## A table of elastic constant C13, mean nearest-neighbour distance, transverse speed of sound and bulk modulus for crystals of space group P4/mmm

This table covers 9 crystals of space group P4/mmm. For each, it gives the elastic constant C13, mean nearest-neighbour distance, transverse speed of sound and bulk modulus, calculated with SevenNet-0 in SevenNet.

```
crystal     C13 (GPa)  mean nearest-neighbour distance (Å)  transverse speed of sound (km/s)  bulk modulus (GPa)
MnAl2Ir         145.7                                2.597                               2.6              178.55
Al2CoRh         167.7                                2.524                               2.7              187.61
Sr3Hf2NbO9       90.5                                2.228                               3.4              163.85
In2SbP           33.6                                2.922                               2.0               61.58
Ni2W3           274.1                                2.653                               1.6              297.42
ZrVN2           177.2                                2.181                               3.3              307.41
Ba2ScTaO6        77.4                                2.192                               3.5              139.59
Cs2SnPbF6        24.0                                2.608                               1.8               41.49
TiAl2Cu         101.8                                2.729                               2.9              120.79
```

The elastic constant C13 ranges from 24.0 GPa for Cs2SnPbF6 to 274.1 GPa for Ni2W3. The elastic constant C13 largely follows the bulk modulus. Crystals with a higher bulk modulus mostly show a higher elastic constant C13. Sr3Hf2NbO9 and TiAl2Cu go against this trend. The bulk modulus of Sr3Hf2NbO9 is higher (163.85 GPa against 120.79 GPa). Yet its elastic constant C13 is lower: 90.5 GPa against 101.8 GPa.